The following values are calculated, not measured: electron affinity, band gap and ionisation energy for 15 films with (100) faces, obtained with PBE+D3(BJ) in SIESTA. The geometries used here come from an earlier relaxation with PBE.

```
crystal         crystal structure    film  electron affinity (eV)  band gap (eV)  ionisation energy (eV)
SiGeO4(100)                  P2_1   8.8 Å                     4.2           4.08                   8.263
GeO2(100)                  rutile   9.0 Å                     6.3           1.77                   8.113
CdSO4(100)                 Pmn2_1  16.4 Å                     4.6           2.71                   7.328
ZnCd2Se3(100)               I-4m2   4.3 Å                     3.6           2.21                   5.771
MgZnO2(100)                Pmn2_1   8.3 Å                     3.4           2.25                   5.625
ZnCd2Te3(100)               I-4m2   4.6 Å                     3.1           2.23                   5.352
ZnSiN2(100)                Pna2_1   5.3 Å                     3.0           2.31                   5.336
Ga2TeS2(100)               I4_1md  14.5 Å                     3.4           1.79                   5.210
Al3Ga2As5(100)              I-4m2   8.1 Å                     4.0           1.19                   5.137
InAlN2(100)                Pna2_1  11.5 Å                     4.1           0.96                   5.114
B2Te5(100)                   I4/m  12.0 Å                     4.4           0.55                   4.971
Al2Ga3Sb5(100)              I-4m2   8.8 Å                     3.9           0.69                   4.543
GaIn2As2N(100)              I-4m2   4.0 Å                     4.2           0.29                   4.536
Rb2S3(100)                 Cmc2_1  11.3 Å                     2.6           1.41                   4.024
K4I2O(100)                 I4/mmm   8.0 Å                     1.4           1.13                   2.556
```

At the upper end of the band gap values is SiGeO4(100) with 4.08 eV. At the lower end is GaIn2As2N(100) with 0.29 eV. As a rule, though not without exceptions, a higher ionisation energy goes together with a larger band gap in this table. This does not hold for GeO2(100) and ZnSiN2(100). Although the ionisation energy of GeO2(100) is higher (8.113 eV compared with 5.336 eV), its band gap is smaller (1.77 eV compared with 2.31 eV).